**Results for crystals that contain cobalt (maximum atomic spin moment and density of states near the Fermi level)**

For this table I ran GPAW with PBEsol on 15 crystals that contain cobalt and took their maximum atomic spin moment and density of states near the Fermi level from the output. All structures had been relaxed with PBE first, and I used them as they were.

```
crystal         structure  max. spin moment of an atom (μB)  DOS within 0.2 eV of the Fermi level (states/eV per atom)
Hf3Co3Si2Ge         P-62m                             0.000                                                      0.686
Al3Co2Cu3           P-6m2                             0.000                                                      0.667
Al5CoNi3Ru           Amm2                             0.495                                                      0.506
LiCo3C              Pm-3m                             0.737                                                      1.028
CoAg2Pb           Heusler                             1.644                                                      1.328
InCo2Cu              P3m1                             1.790                                                      0.851
CoAg              WC type                             1.818                                                      1.138
Mn3Co3Ge2            Amm2                             1.833                                                      1.131
Fe2Co7Pt             P3m1                             2.486                                                      1.062
FeCo7                Cmm2                             2.524                                                      0.875
Fe4CoNi4Pt             Pm                             2.778                                                      0.791
MnCo4Ni3            P-4m2                             2.886                                                      1.128
MnCoNi2              Pmmm                             2.935                                                      1.056
Fe2Co3Pt3            Pmmm                             2.971                                                      0.901
MnCoSb       half-Heusler                             3.100                                                      0.582
```

As far as I can tell, knowing the maximum atomic spin moment of a crystal in this set tells you little about its density of states near the Fermi level.

Calculations of this kind do not tell us whether all of these crystals can actually be made, and some of them exist only on paper.